The numbers below are calculated, not measured: band gaps for 12 crystals with the rock-salt structure, obtained with HSEsol in VASP. The crystal structures were relaxed beforehand with PBEsol, not with the method used for these values. The mean atomic mass isn't a calculated result. It follows directly from the chemical formula.

\begin{tabular}{lrr}
\hline
crystal & mean atomic mass (u) & band gap (eV) \\
\hline
InAs & 95 & 0.00 \\
CeTe & 134 & 0.00 \\
YP & 60 & 0.00 \\
GaP & 50 & 0.00 \\
SrO & 52 & 4.66 \\
LiCl & 21 & 7.78 \\
LiH & 4 & 3.81 \\
KCl & 37 & 6.48 \\
NaCl & 29 & 6.40 \\
CaTe & 84 & 2.18 \\
MgS & 28 & 3.76 \\
MnTe & 91 & 0.00 \\
\hline
\end{tabular}

- There is a general tendency for the mean atomic mass to be lower when the band gap is larger, but it is a tendency, not a strict rule.
- KCl and LiH go against the trend. The band gap is larger for KCl (6.48 eV versus 3.81 eV), but the mean atomic mass of KCl (37 u) is higher than that of LiH (4 u).
- Likewise, CaTe does not follow the pattern when compared with GaP. Its band gap is larger, at 2.18 eV against 0.00 eV, while its mean atomic mass, at 84 u, is higher than that of GaP, which is 50 u.
- In LiCl 7.78 eV, NaCl 6.40 eV, KCl 6.48 eV, one element is replaced by heavier members of the same group, and the band gap shows no steady trend.